We calculate the minimum direct gap and formation energy of 11 crystals of four elements with r2SCAN, using GPAW 26.7.0, and collect the values in the table below.

| crystal | structure | minimum direct gap (eV) | formation energy (eV/atom) |
|---|---|---|---|
| Cd4Pb2Se3S3 | P3m1 | 1.7 | -0.6492 |
| SnAsPS6 | R3 | 0.9 | -0.0909 |
| Ba2ZnWO6 | Fm-3m | 3.6 | -2.6843 |
| SiGeSnS6 | Cc | 2.3 | -0.5086 |
| ScAl2InN4 | P4mm | 1.2 | -1.0806 |
| K5PS4Cl2 | Amm2 | 3.2 | -1.4894 |
| In5PS4Cl2 | Amm2 | 1.1 | -0.5488 |
| RbSn2Sb3O12 | R-3 | 2.5 | -1.5346 |
| InBSbAs | P3m1 | 0.2 | 0.1280 |
| AlAgSeS | Cc | 2.1 | -0.8292 |
| HfTi2Pb3O9 | Cmmm | 2.5 | -2.5672 |

On the whole, the formation energy falls as the minimum direct gap rises, with some exceptions. SiGeSnS6 and ScAl2InN4 go against this tendency: SiGeSnS6 has the larger minimum direct gap (2.3 eV against 1.2 eV), yet its formation energy is higher (-0.5086 eV/atom against -1.0806 eV/atom). The minimum direct gap is largest for Ba2ZnWO6, at 3.6 eV, and smallest for InBSbAs, at 0.2 eV.